### Worked example with zinc-doped crystals and their distance to the site's neighbours and substitution energy

In this example we computed the distance to the site's neighbours and substitution energy of 14 zinc-doped crystals. Every calculation used PBEsol and was run in VASP 6.6.1.

```
crystal	crystal structure	defect	mean distance to neighbours (Å)	substitution energy (eV)
Ti2VPt	Heusler	Zn-doped, cell of 32 atoms	2.65	2.2
WSi2	Immm	Zn-doped, −0.5% biaxial strain in the (100) plane, cell of 27 atoms	2.62	1.3
CuInS2	P6_3/mmc	Zn-doped, cell of 32 atoms	2.52	0.9
AlB2	P6/mmm	Zn-doped, cell of 54 atoms	2.40	0.9
InAlN2	R3m	Zn-doped, cell of 28 atoms	2.01	0.8
Ga2InN3	P6_3mc	Zn-doped, cell of 36 atoms	1.99	0.6
Al5Co2	P6_3/mmc	Zn-doped, cell of 28 atoms	2.78	0.5
CoGe	P2_13	Zn-doped, cell of 32 atoms	2.63	0.5
GaInAs2	R3m	Zn-doped, cell of 28 atoms	2.42	0.3
Al3InSb3As	R3m	Zn-doped, cell of 32 atoms	2.59	0.1
Ti2Ag	I4/mmm	Zn-doped, cell of 27 atoms	2.87	-0.2
HgCdTe2	P3m1	Zn-doped, cell of 36 atoms	2.66	-0.4
Cu3AsSe4	I-42m	Zn-doped, cell of 32 atoms	2.44	-0.6
Ag2O	P4_2/nnm	Zn-doped, −0.8% biaxial strain in the (001) plane, cell of 24 atoms	1.82	-1.1
```

The distance to the site's neighbours was largest for Zn-doped Ti2Ag at 2.87 Å and smallest for Zn-doped Ag2O at 1.82 Å. We also compared the distance to the site's neighbours with the substitution energy, but in this table the two showed no clear relation. We compared Zn-doped Ti2VPt and Zn-doped HgCdTe2, which had nearly the same distance to the site's neighbours: 2.65 Å and 2.66 Å. Their substitution energy came out clearly different, at 2.2 eV and -0.4 eV. We kept every defect neutral, and we calculated the defect energies for atoms exchanged with the pure elements.